## Crystals that contain niobium: calculated volume per atom and bulk modulus

The table lists the volume per atom and bulk modulus of 10 crystals that contain niobium, as calculated with PET-OMAD-S in UPET 0.3.1.

```
crystal     structure  volume per atom (Å³)  bulk modulus (GPa)
HfTa2Nb2N5     I4/mmm                 10.69              295.35
Hf2Nb5N7         C2/m                 10.76              268.78
Ta2NbMoC4          Cm                 10.80              300.96
HfNb5C3N3          Cm                 10.98              275.18
TaNbCS           Imm2                 13.12              236.07
NbWSi2Ge2          Cm                 14.64              172.59
TiNbAl6          Cmmm                 15.64              107.87
Ti3NbGe4         Pmmm                 15.83              125.04
TaNbMo2        P4/mmm                 16.30              208.31
TaNb3Bi4         Pmm2                 22.43              113.84
```

Crystals with a higher bulk modulus tend to have a smaller volume per atom. The tendency does not hold for every pair. For TaNbMo2, the bulk modulus is higher than for TiNbAl6 (208.31 GPa and 107.87 GPa), but the volume per atom is larger (16.30 Å³ and 15.64 Å³).

For the 3 crystals that contain hafnium, the bulk modulus averages 279.77 GPa. The other crystals average 180.67 GPa. The highest bulk modulus in the table belongs to Ta2NbMoC4, at 300.96 GPa, and the lowest to TiNbAl6, at 107.87 GPa.